### Computed longitudinal speed of sound and electronic permittivity for a set of crystals of space group C2/m that contain oxygen

Calculations with PBEsol in the unnamed code supply the longitudinal speed of sound and electronic permittivity of the 6 crystals of space group C2/m that contain oxygen shown below.

```
crystal    longitudinal speed of sound (km/s)  electronic relative permittivity
ThZr2O6                                   5.8                              4.53
Lu2ScAlO6                                 6.0                              4.53
Y2ScAlO6                                  7.4                              4.55
ScAlIn2O6                                 7.0                              4.96
La2ScAlO6                                 6.9                              4.99
Pb2TeO5                                   2.7                              5.13
```

The longitudinal speed of sound ranges from 2.7 km/s for Pb2TeO5 to 7.4 km/s for Y2ScAlO6. The electronic permittivity and the longitudinal speed of sound do not appear to be related in any systematic way here.